Calculated change in volume per atom and distance to the site's neighbours of point defects in crystals that contain gold

Each row of the table is one of 10 point defects in crystals that contain gold. The columns give change in volume per atom and distance to the site's neighbours, calculated with PBE and the program GPAW.

| crystal | crystal structure | defect | change in volume (%) | mean distance to neighbours (Å) |
|---|---|---|---|---|
| CeAuSn | P6_3mc | 25% La | 1.330 | 3.50 |
| LuAu | CsCl type | 25% Zr | −2.415 | 3.04 |
| AgAu | R-3m | 12.5% Zn | −1.101 | 2.91 |
| CuAu5Sn6 | R-3 | 20% Zn | −1.063 | 2.84 |
| AuSb2 | Pa-3 | 12.5% Sn | −0.402 | 2.83 |
| NaAu2 | cubic Laves | 6.25% Pt | −0.828 | 2.76 |
| Al5AuW2 | P4/mmm | Zn-doped, cell of 32 atoms | −1.225 | 2.75 |
| GaAu | Pnma | 6.25% Si | −0.337 | 2.75 |
| Be5Au | F-43m | 2.5% Si | 1.819 | 2.24 |
| AlAuC2N4 | C2/m | 16.7% B | −1.479 | 1.34 |

The change in volume per atom ranges from −2.415 % for LuAu with 25% Zr to 1.819 % for Be5Au with 2.5% Si. So Be5Au with 2.5% Si has the largest value, and LuAu with 25% Zr has the smallest. Now we compare the distance to the site's neighbours with the change in volume per atom. In this table, no clear relation between them can be seen.